Longitudinal speed of sound and elastic constant C12 for a set of crystals of four elements

Here are 10 crystals of four elements with their longitudinal speed of sound and elastic constant C12. None of these numbers were measured. They come from PET-OMAD-S calculations run in UPET. The mean atomic mass is not a calculated result. It follows directly from each formula.

```
crystal     structure  longitudinal speed of sound (km/s)  mean atomic mass (u)  C12 (GPa)
Cs2HgSnTe4      I-42m                               2.110                   137       8.46
Li2NbSbSe6        R-3                               3.462                    70      18.71
Rb2NaInF6       Fm-3m                               4.011                    42      20.80
MgIn4CdS8       F-43m                               4.668                    61      59.90
AlGaAg2S4         I-4                               4.669                    55      65.07
MgCdC2O6          R-3                               6.413                    26      87.45
B4AsPN2         P-42m                              10.244                    22     110.56
TiTaNb2C4       I-4m2                               7.326                    58     124.46
Ti2VCN2          P3m1                               9.397                    31     157.31
ZrCu2WO6          R-3                               6.382                    50     176.17
```

- B4AsPN2 has the highest longitudinal speed of sound in the table, at 10.244 km/s. Cs2HgSnTe4 has the lowest, at 2.110 km/s.
- There is a clear trend. A higher elastic constant C12 tends to come with a higher longitudinal speed of sound. A few crystals may break it.
- Not every crystal fits. ZrCu2WO6 has a higher elastic constant C12 than B4AsPN2, 176.17 GPa against 110.56 GPa. Yet its longitudinal speed of sound is lower, 6.382 km/s against 10.244 km/s.
- On average, the longitudinal speed of sound is 7.712 km/s for the 3 crystals that contain carbon, and 5.078 km/s for the others.